Using the unnamed code with PBEsol, we computed the mean nearest-neighbour distance and density of 14 crystals that contain cobalt, and the table reports the results.

<table>
<tr><th>crystal</th><th>mean nearest-neighbour distance (Å)</th><th>density (g/cm³)</th></tr>
<tr><td>CoAs2 (P2_1/c)</td><td>2.309</td><td>7.7</td></tr>
<tr><td>CoGe (Pnma)</td><td>2.316</td><td>8.6</td></tr>
<tr><td>Ti3Co7Mo3 (R3m)</td><td>2.454</td><td>8.8</td></tr>
<tr><td>CoPt2 (I4/mmm)</td><td>2.598</td><td>18.2</td></tr>
<tr><td>V2CoRuGe2 (Pmn2_1)</td><td>2.423</td><td>8.5</td></tr>
<tr><td>Gd2MnCoPb2 (P-4m2)</td><td>2.819</td><td>10.3</td></tr>
<tr><td>MnCoGe (P6_3/mmc)</td><td>2.384</td><td>8.8</td></tr>
<tr><td>LaCoO3 (cubic perovskite)</td><td>2.047</td><td>7.6</td></tr>
<tr><td>HfCo6Ge6 (P6/mmm)</td><td>2.424</td><td>9.7</td></tr>
<tr><td>MnCo2MoP2 (Pmn2_1)</td><td>2.259</td><td>8.0</td></tr>
<tr><td>LiCo2O3 (C2/c)</td><td>1.948</td><td>5.8</td></tr>
<tr><td>CoAuSn8 (C222)</td><td>2.686</td><td>8.6</td></tr>
<tr><td>CdCo6Cu2Si3 (Cmmm)</td><td>2.357</td><td>8.4</td></tr>
<tr><td>Al6CoNiRu4 (Cmmm)</td><td>2.518</td><td>7.5</td></tr>
</table>

A larger mean nearest-neighbour distance is mostly accompanied by a higher density in this set, though not in every case. Al6CoNiRu4 runs against this trend. Its mean nearest-neighbour distance is larger than that of CoGe (2.518 Å against 2.316 Å), yet its density is lower (7.5 g/cm³ against 8.6 g/cm³). The tendency likewise fails for CoAuSn8 and HfCo6Ge6. At 2.686 Å, the mean nearest-neighbour distance of CoAuSn8 is larger than the 2.424 Å of HfCo6Ge6, while its density, at 8.6 g/cm³, is lower than that of HfCo6Ge6 (9.7 g/cm³). The values of the mean nearest-neighbour distance span a range between LiCo2O3, at 1.948 Å, and Gd2MnCoPb2, at 2.819 Å.